Results for films that contain nickel: work function, mean nearest-neighbour distance and surface energy

The following table holds the work function, mean nearest-neighbour distance and surface energy of 10 films that contain nickel. All values come from calculations with PBEsol in GPAW.

| crystal | crystal structure | film | work function (eV) | mean nearest-neighbour distance (Å) | surface energy (J/m²) |
|---|---|---|---|---|---|
| YNi(010) | Pnma | 6.1 Å | 3.545 | 2.58 | 1.45 |
| NiRu(110) | P4/mmm | 5.4 Å | 4.943 | 2.50 | 2.94 |
| MnInNi2(110) | Heusler | 8.4 Å | 4.585 | 2.49 | 1.59 |
| AlGaNiRu(110) | P4mm | 8.4 Å | 4.870 | 2.48 | 1.91 |
| Ba2Ni5Ge4(100) | C2/m | 10.8 Å | 3.038 | 2.48 | 1.08 |
| NiCu5(010) | C2/m | 11.3 Å | 4.612 | 2.47 | 1.93 |
| ZnAl4Ni(100) | I422 | 15.1 Å | 4.327 | 2.46 | 1.29 |
| Fe2CoNi(110) | P4/mmm | 4.1 Å | 4.927 | 2.36 | 2.25 |
| FeNi(100) | P4/nmm | 3.7 Å | 4.411 | 2.34 | 2.79 |
| LuNi2B2C(100) | I4/mmm | 6.9 Å | 4.387 | 1.81 | 2.57 |

The largest value of the work function belongs to NiRu(110) (4.943 eV) and the smallest to Ba2Ni5Ge4(100) (3.038 eV). In most cases a larger work function comes with a higher surface energy. A case that does not fit is the comparison of AlGaNiRu(110) (work function 4.870 eV, surface energy 1.91 J/m²) with FeNi(100) (work function 4.411 eV, surface energy 2.79 J/m²), where the larger work function is accompanied by a lower surface energy. Close values of the work function (4.327 eV for ZnAl4Ni(100), 4.387 eV for LuNi2B2C(100)) do not bring close values of the surface energy, which are 1.29 J/m² and 2.57 J/m².